This table covers 18 point defects in crystals that contain arsenic. The distance to the site's neighbours and change in volume per atom shown for each were computed with GFN1-xTB, and the runs were done in tblite.

```
crystal      crystal structure                      defect  mean distance to neighbours (Å)  change in volume (%)
Al5GaAsP5                   Cm                       20% S                            2.426                  2.72
AlGa5As5P                 P3m1                    6.67% Te                            2.708                  2.58
Al2AsP                      Cm  Te-doped, cell of 48 atoms                            2.633                  2.41
Al2Ga3As2P3                 Cm  Se-doped, cell of 30 atoms                            2.513                  2.35
AlGa4As4P                  R3m  Sb-doped, cell of 30 atoms                            2.644                  1.92
Ga3AlAs4                 P-43m  Sn-doped, cell of 32 atoms                            2.707                  1.35
Al5AsP4                    R3m   S-doped, cell of 40 atoms                            2.420                  1.34
In2AsP                     R3m  Se-doped, cell of 28 atoms                            2.684                  1.23
In4As3P                  P-43m  Se-doped, cell of 32 atoms                            2.685                  1.14
In6AsP5                   P3m1  Se-doped, cell of 36 atoms                            2.687                  1.10
GaAs               zinc blende  Cd-doped, cell of 32 atoms                            2.682                  1.09
AlGaIn2As4                 R3m  Hg-doped, cell of 32 atoms                            2.634                  0.92
Al6As5P                     Pm  Mg-doped, cell of 24 atoms                            2.487                  0.86
Al4GaAs5                  Imm2   S-doped, cell of 30 atoms                            2.447                  0.56
GaAl3As4                    Pm  In-doped, cell of 32 atoms                            2.667                  0.31
InAs               zinc blende  Sb-doped, cell of 32 atoms                            2.681                  0.27
In3AsP2                   P3m1                    16.7% Zn                            2.554                 -1.00
In5As2P3                 I-4m2                      10% Si                            2.263                 -3.07
```

Of all the crystals listed, Al5GaAsP5 with 20% S has the largest change in volume per atom (2.72 %) and In5As2P3 with 10% Si the smallest (-3.07 %). Sorting the crystals by distance to the site's neighbours does not put them in any recognizable order of change in volume per atom. The 7 crystals that contain indium have a mean change in volume per atom of 0.08 %, and the others one of 1.59 %.